## Crystals that contain indium, calculated effective hole mass, density, effective electron mass and band gap

The following table contains calculated effective hole mass, density, effective electron mass and band gap for 9 crystals that contain indium. The calculations used r2SCAN as implemented in VASP 6.6.1.

| crystal | structure | hole mass (mₑ) | density (g/cm³) | electron mass (mₑ) | band gap (eV) |
|---|---|---|---|---|---|
| InSb2BrO4 | P4/mmm | 0.76 | 6.60 | 0.258 | 1.3 |
| LiInTe2 | I-42d | 0.39 | 4.70 | 0.250 | 1.9 |
| AlGaIn2S5O | Cm | 1.22 | 4.33 | 0.191 | 1.0 |
| YInN2 | C2/m | 0.63 | 7.02 | 0.191 | 1.7 |
| ScIn2N3 | P3m1 | 0.49 | 5.75 | 0.170 | 1.0 |
| YGaIn2N4 | Pm | 1.92 | 6.13 | 0.140 | 1.0 |
| AlInAs2 | Cm | 0.21 | 4.75 | 0.086 | 1.1 |
| AlIn3SbAsP2 | Ima2 | 0.14 | 4.81 | 0.066 | 0.5 |
| Al2GaIn2Sb5 | Cm | 0.11 | 5.07 | 0.052 | 0.7 |

In general, the effective electron mass is larger where the band gap is larger. AlInAs2 and AlGaIn2S5O are one exception. AlInAs2 has the larger band gap of the two, 1.1 eV compared with 1.0 eV, while its effective electron mass, 0.086 mₑ, is smaller than that of AlGaIn2S5O, 0.191 mₑ. Of the crystals listed, InSb2BrO4 has the largest effective electron mass (0.258 mₑ) and Al2GaIn2Sb5 the smallest (0.052 mₑ).